We start from a table of 8 point defects in crystals that contain yttrium. The columns give the change in volume per atom, distance to the site's neighbours and maximum gap near the Fermi level, which were obtained from PBEsol calculations run in Quantum ESPRESSO.

| crystal | crystal structure | defect | change in volume (%) | mean distance to neighbours (Å) | max. gap near the Fermi level (eV) |
|---|---|---|---|---|---|
| YClO | P4/nmm | F-doped, cell of 24 atoms | -0.724 | 2.36 | 4.38 |
| YVO4 | I4_1/amd | 25% Cd | 0.634 | 2.41 | 3.05 |
| YScInN3 | C2/m | 16.7% Cd | 0.310 | 2.47 | 1.16 |
| YAlIn2N4 | Pm | Zn-doped, cell of 32 atoms | -2.307 | 2.09 | 0.92 |
| Y2ScGaN4 | R-3m | 25% Ca | 0.179 | 2.45 | 0.71 |
| YGaN2 | P-4m2 | Ca-doped, cell of 32 atoms | -0.142 | 2.28 | 0.51 |
| Y3Au3Sb4 | I-43d | 16.7% Hg | 1.555 | 2.96 | 0.41 |
| Y2Sc5InN8 | Cmmm | 16.7% Zr | -1.096 | 2.22 | 0.41 |

If we sort by distance to the site's neighbours, Y3Au3Sb4 with 16.7% Hg comes out on top with 2.96 Å and Zn-doped YAlIn2N4 ends up last with 2.09 Å. Comparing the columns, crystals with a larger distance to the site's neighbours mostly have a larger change in volume per atom as well. An exception appears with F-doped YClO and Ca-doped YGaN2. Although F-doped YClO has the larger distance to the site's neighbours (2.36 Å against 2.28 Å), its change in volume per atom of -0.724 % is smaller than the -0.142 % of Ca-doped YGaN2. The 5 crystals that contain nitrogen have a mean distance to the site's neighbours of 2.30 Å. For the others, the mean is 2.58 Å.